Results for films that contain niobium: density of states near the Fermi level and work function

We calculate the density of states near the Fermi level and work function of 10 films that contain niobium with rSCAN, using GPAW, and collect the values in the table below. A relaxation with PBEsol precedes these calculations and supplies the crystal structures.

| crystal | crystal structure | film | DOS within 0.2 eV of the Fermi level (states/eV per atom) | work function (eV) |
|---|---|---|---|---|
| Zr5Ti3Nb2(100) | – | 8 Å, Nb at the surface | 1.19 | 3.5 |
| ScNbGa2(110) | P4/mmm | 10.2 Å | 0.60 | 3.8 |
| TiNbC2(11-20) | R-3m | 9.3 Å | 0.34 | 3.9 |
| NbSi2(0001) | P6_222 | 10.9 Å | 0.70 | 4.1 |
| NbGe2(0001) | P6_222 | 4.5 Å | 0.66 | 4.4 |
| NbAl3(100) | – | 8 Å, Al at the surface | 0.56 | 4.5 |
| NbRh(110) | – | 8 Å, Rh at the surface | 1.10 | 4.5 |
| NbAl2Ru(100) | I-4m2 | 5.9 Å | 0.55 | 4.6 |
| Nb2RhIr(110) | – | 8 Å, Ir at the surface | 1.10 | 4.6 |
| Nb2Al3W3(100) | – | 8 Å, W at the surface | 0.69 | 5.0 |

In this table, the density of states near the Fermi level and the work function show no clear relation.